For 10 crystals that contain aluminium, the minimum direct gaps given here were calculated with optB88-vdW, using VASP. Before these calculations, the structures were relaxed with HSE06. Unlike the other columns, the mean atomic mass comes from the formula alone and not from the calculations.

\begin{tabular}{lrrr}
\hline
crystal & structure & mean atomic mass (u) & minimum direct gap (eV) \\
\hline
Al4HgAs4Se & R3m & 69 & 1.0 \\
ZnAl4As4Se & R3m & 55 & 1.5 \\
CaAl4As4Se & R3m & 53 & 1.1 \\
Lu2ScAlO6 & C2/m & 52 & 4.0 \\
MgAl4As4Se & R3m & 51 & 1.6 \\
La2ScAlO6 & C2/m & 45 & 4.2 \\
ScAlIn2O6 & C2/m & 40 & 1.7 \\
Y2ScAlO6 & C2/m & 35 & 4.3 \\
ScAlGa2O6 & C2/m & 31 & 2.0 \\
Al3Si5N9O & Pbcm & 20 & 1.8 \\
\hline
\end{tabular}

At 4.3 eV, the minimum direct gap of Y2ScAlO6 is the largest listed here. The smallest value, 1.0 eV, is that of Al4HgAs4Se. Taken as a whole, the table shows a tendency for the mean atomic mass to be lower in crystals whose minimum direct gap is larger.

For Lu2ScAlO6 (minimum direct gap 4.0 eV, mean atomic mass 52 u) and ScAlIn2O6 (minimum direct gap 1.7 eV, mean atomic mass 40 u), the tendency fails: the larger minimum direct gap belongs to Lu2ScAlO6, yet its mean atomic mass is higher. Averaged over the 5 crystals that contain scandium, the minimum direct gap is 3.2 eV, compared with 1.4 eV for the rest.